The maximum gap near the Fermi level and outward shift of the neighbours of point defects in crystals that contain tin from calculation

The maximum gap near the Fermi level and outward shift of the neighbours reported here for 11 point defects in crystals that contain tin are calculated values. I obtained them with PBE, as implemented in VASP, and list them in the table.

```
crystal,crystal structure,defect,max. gap near the Fermi level (eV),mean outward shift of neighbours (Å)
ZrGeSn2O8,I-4,"Sn vacancy (4-fold site), cell of 23 atoms",1.50,0.103
HfSiGe2Sn4O16,Fmmm,"Sn vacancy (site 1 of 2), cell of 23 atoms",1.75,0.102
Mg4SnPbO8,F-43m,"O vacancy (next to 3 Mg and 1 Pb), cell of 27 atoms",0.90,0.069
TiSnPb2O6,Amm2,"Sn-on-Pb antisite, cell of 30 atoms",1.71,0.009
HfSnO4,Cmmm,"O vacancy (next to 1 Hf and 2 Sn), +1.6% biaxial strain in the (100) plane, cell of 23 atoms",0.64,-0.012
Ba2ZrSnO6,P4/mmm,"O vacancy (next to 1 Sn and 1 Zr), cell of 29 atoms",1.49,-0.060
Tl2SnAs2S6,P-3,"Tl vacancy, cell of 32 atoms",1.04,-0.092
SnSb2Te4,–,"Sn vacancy, sheet, cell of 27 atoms",0.59,-0.119
Ge2SnN4,Pm,"Ge-on-Sn antisite (site 2 of 2), cell of 28 atoms",0.93,-0.162
Mg2SiSnN4,I-4,"Si-on-Sn antisite, cell of 32 atoms",2.15,-0.278
La2SnPbO6,R-3,"O vacancy, cell of 29 atoms",1.68,-0.285
```

Of the crystals in the table, the Sn vacancy in ZrGeSn2O8 has the largest outward shift of the neighbours, 0.103 Å, and the O vacancy in La2SnPbO6 has the smallest, -0.285 Å. In this table I find no clear relation between the outward shift of the neighbours and the maximum gap near the Fermi level. Of the crystals in the table, 7 contain oxygen. Their outward shift of the neighbours averages -0.011 Å, against -0.163 Å for all others.